Hydrogen interstitials: maximum shift of a host atom and defect formation energy

The maximum shift of a host atom and defect formation energy of 17 hydrogen interstitials were computed at the PET-MAD-S 1.6+D3(BJ) level with UPET. The table below collects the results.

```
crystal     crystal structure                                                                   defect  max. shift of a host atom (Å)  defect formation energy (eV)
NbP                    I4_1md                                         H interstitial, cell of 37 atoms                           0.03                           0.0
Sn2SeS3                  Ima2                                         H interstitial, cell of 25 atoms                           0.18                           0.2
ScGa3C3              P6_3/mmc                                         H interstitial, cell of 57 atoms                           0.14                           0.4
SnSe2               CdI2 type                                         H interstitial, cell of 28 atoms                           0.23                           0.5
Mo4Se3S5                   Pm                                         H interstitial, cell of 25 atoms                           0.02                           0.5
HfSnSe4                 P-3m1                                         H interstitial, cell of 25 atoms                           0.39                           0.6
Al2Ga3InN6               P3m1                                         H interstitial, cell of 37 atoms                           0.19                           0.6
CdHg3Te4                  R3m                                         H interstitial, cell of 33 atoms                           0.66                           0.8
Sb4Te3Se3                 P-1                                         H interstitial, cell of 31 atoms                           0.32                           0.8
SrAgAs               P6_3/mmc                                         H interstitial, cell of 25 atoms                           0.36                           0.9
GaIn2As3                 P3m1                                         H interstitial, cell of 25 atoms                           0.45                           0.9
Ga4Se3S                  P3m1                                         H interstitial, cell of 33 atoms                           0.46                           1.0
CdHgI4                  P-4m2                                         H interstitial, cell of 25 atoms                           0.28                           1.2
SiGe7                    Cmm2  H interstitial, −1% biaxial strain in the (110) plane, cell of 33 atoms                           0.46                           1.3
HfO2                   P2_1/c                                         H interstitial, cell of 25 atoms                           0.25                           1.3
SiGe4                    C2/m                                         H interstitial, cell of 31 atoms                           0.42                           1.3
GaTeCl                   Pnnm                                         H interstitial, cell of 25 atoms                           0.44                           1.4
```

Crystals with a higher defect formation energy mostly had a larger maximum shift of a host atom as well. Against this tendency, the maximum shift of a host atom of the H interstitial in HfO2 (0.25 Å) was smaller than that of the H interstitial in CdHg3Te4 (0.66 Å), even though its defect formation energy was higher (1.3 eV against 0.8 eV). Of all entries, the maximum shift of a host atom of the H interstitial in CdHg3Te4 was largest (0.66 Å), and that of the H interstitial in Mo4Se3S5 was smallest (0.02 Å).

Only neutral defects were considered, with energies for atoms exchanged with the pure elements.